**Change in volume per atom, gap between filled and empty levels and distance to the site's neighbours of point defects in crystals that contain oxygen**

This table covers 11 point defects in crystals that contain oxygen. Listed are change in volume per atom, gap between filled and empty levels and distance to the site's neighbours, calculated at the PBEsol level with the unnamed code.

```
crystal	crystal structure	defect	change in volume (%)	gap between filled and empty levels (eV)	mean distance to neighbours (Å)
LaN3O6	R3m	6.67% C	0.53	0.00	1.16
MgZn2O3	I-4m2	Al-doped, −2.4% biaxial strain in the (001) plane, cell of 54 atoms	0.01	0.00	1.80
LaVO4	I4_1/amd	Nb-doped, cell of 36 atoms	1.46	3.15	1.84
BiFeO3	R3c	Cr-doped, cell of 30 atoms	-0.60	0.46	1.96
BaZrO3	I4/mcm	V-doped, cell of 40 atoms	-1.78	0.20	1.98
HfTiO4	F-43m	Ag-doped, cell of 24 atoms	0.71	0.22	1.98
NbSbO4	Pna2_1	12.5% Sn	0.02	0.26	2.19
ZnO	rock salt	6.25% Y	4.56	0.00	2.24
Mg5Zn3O8	R3m	4.17% F	1.92	0.00	2.26
FeSbO4	Cmmm	Cl-doped, cell of 24 atoms	7.74	0.00	2.41
NaHO	P2_1/m	25% Ba	55.00	0.00	2.82
```

Crystals with a larger change in volume per atom mostly have a larger distance to the site's neighbours as well. The tendency does not hold for LaN3O6 with 6.67% C and V-doped BaZrO3. With change in volume per atom values of 0.53 % and -1.78 %, the distance to the site's neighbours of LaN3O6 with 6.67% C is smaller: 1.16 Å against 1.98 Å. The same deviation appears for Nb-doped LaVO4 and NbSbO4 with 12.5% Sn. With 1.46 % against 0.02 %, the change in volume per atom of Nb-doped LaVO4 is larger. Its distance to the site's neighbours, 1.84 Å, is nevertheless smaller than that of NbSbO4 with 12.5% Sn, 2.19 Å. Values of change in volume per atom range from -1.78 % for V-doped BaZrO3 to 55.00 % for NaHO with 25% Ba.